# Crystals that contain germanium and their calculated density and mean nearest-neighbour distance

These 21 crystals that contain germanium are listed with their density and mean nearest-neighbour distance, which we calculated with SevenNet-l3i5 in SevenNet 0.13.0. The formula alone gives the mean atomic mass. It does not depend on the calculations.

```
crystal              density (g/cm³)  mean atomic mass (u)  mean nearest-neighbour distance (Å)
Au8Ge3Pb (P-4m2)              13.073                166.74                                2.832
Pd2Pt2GeSn (Pmmm)             11.936                132.39                                2.586
La6ZnGeC2 (P4/mmm)             5.899                 99.55                                2.802
ZrGe3Sn4 (P3m1)                5.425                 97.99                                2.644
Sc2GeTe4 (I-4m2)               5.430                 96.13                                2.933
Ge2TeSe (R-3m)                 5.844                 87.96                                2.907
RhGe (Pnma)                    9.369                 87.77                                2.487
Ta2W2Si7Ge (Imm2)              9.571                 83.23                                2.659
SiGePbC (R3m)                  7.126                 79.98                                2.270
SrGaGe (P-6m2)                 4.976                 76.66                                2.816
NiRuGe4 (R-3m)                 7.694                 75.05                                2.473
Nb3Co3SiGe2 (P-62m)            8.234                 69.87                                2.456
NiPdSiGe (Pm)                  7.682                 66.46                                2.394
Ni6Ge2P (P-62m)                8.298                 58.71                                2.303
Si3GeSn2P8 (Pm)                3.088                 45.86                                2.306
TaAlGe2O6 (Fm-3m)              6.504                 44.92                                2.057
ZrNbGe2O6 (Amm2)               4.905                 42.54                                1.948
Sc2GeS4 (I-4m2)                3.333                 41.54                                2.568
HfTi2GeO8 (P3)                 2.623                 39.57                                1.798
Mg4SiGeSn2N8 (P1)              4.409                 34.21                                1.940
Ga2SiGeO7 (Cm)                 4.650                 32.01                                1.728
```

Sort by mean nearest-neighbour distance and the mean atomic mass mostly climbs along, though a few crystals step out of line. Take Sc2GeS4 and SiGePbC: the mean nearest-neighbour distance is larger for Sc2GeS4 (2.568 Å against 2.270 Å), but the mean atomic mass is lower (41.54 u against 79.98 u). The largest mean nearest-neighbour distance belongs to Sc2GeTe4, at 2.933 Å, and the smallest mean nearest-neighbour distance to Ga2SiGeO7, at 1.728 Å.